The table covers 13 films with (001) faces. Their electron affinity and minimum direct gap were not measured but calculated, using r2SCAN as implemented in GPAW.

```
crystal       crystal structure             film  electron affinity (eV)  minimum direct gap (eV)
RuTe2(001)                 Pa-3            9.6 Å                     4.3                      0.7
MgTi2O5(001)               Cmcm           10.0 Å                     3.6                      3.1
CsReO4(001)            I4_1/amd           14.7 Å                     3.2                      4.6
YVO4(001)                I4_1/a           11.1 Å                     4.5                      3.1
NaH(001)              rock salt           14.3 Å                     0.6                      4.4
PbSe(001)             rock salt           15.5 Å                     3.6                      1.0
CaSO4(001)                 Cmcm           10.5 Å                     1.1                      6.9
Si(001)                 diamond  8.2 Å, H-capped                     3.6                      1.7
Si3Sn(001)                 Cmcm  4.0 Å, H-capped                     2.9                      2.3
PtSnSe(001)               P2_13            9.5 Å                     4.6                      0.7
SrS(001)              rock salt            9.0 Å                     1.7                      3.1
MgH2(001)                rutile            4.5 Å                     1.5                      3.9
Na3SbS4(001)              I-43m           17.8 Å                     4.0                      2.5
```

In most pairs of crystals, the one with the larger electron affinity had the smaller minimum direct gap. An example that did not follow was YVO4(001) against PbSe(001). The electron affinity was 4.5 eV for YVO4(001) and 3.6 eV for PbSe(001), yet the minimum direct gap of YVO4(001) (3.1 eV) was larger than that of PbSe(001) (1.0 eV). Likewise, MgTi2O5(001) had a larger electron affinity than Si3Sn(001), 3.6 eV compared with 2.9 eV. Its minimum direct gap, at 3.1 eV, was nevertheless larger than the 2.3 eV recorded for Si3Sn(001). The electron affinity ranged from 0.6 eV for NaH(001) to 4.6 eV for PtSnSe(001).